The table below lists the density, band gap and lattice parameter a of 12 crystals of space group I422, calculated with r2SCAN in GPAW 26.7.0.

| crystal | density (g/cm³) | band gap (eV) | a (Å) |
|---|---|---|---|
| CsKH2F4 | 3.17 | 7.29 | 5.9392 |
| CsRbAg2F6 | 5.33 | 0.00 | 6.2552 |
| HgPdPb4 | 11.95 | 0.00 | 7.4237 |
| GaTl3S4 | 6.66 | 0.58 | 7.7025 |
| Ga3TlS4 | 4.96 | 0.67 | 7.7037 |
| SrCaNi8Sn4 | 7.66 | 0.00 | 7.7493 |
| InTl3S4 | 6.77 | 0.42 | 7.8313 |
| YIn3Te4 | 6.67 | 0.00 | 7.8755 |
| YGa3Te4 | 6.25 | 0.00 | 7.8855 |
| SrCaPd8Sn4 | 8.61 | 0.00 | 8.1001 |
| NaGa2TlTe4 | 6.02 | 1.28 | 8.3992 |
| GaIn3Te4 | 6.03 | 0.27 | 8.4337 |

Sorting by density does not sort the crystals by lattice parameter a in any clear way, so the two seem unrelated in this table. The 4 crystals that contain tellurium have a mean lattice parameter a of 8.1485 Å, the others one of 7.3381 Å. The largest lattice parameter a in the table belongs to GaIn3Te4 (8.4337 Å), the smallest to CsKH2F4 (5.9392 Å).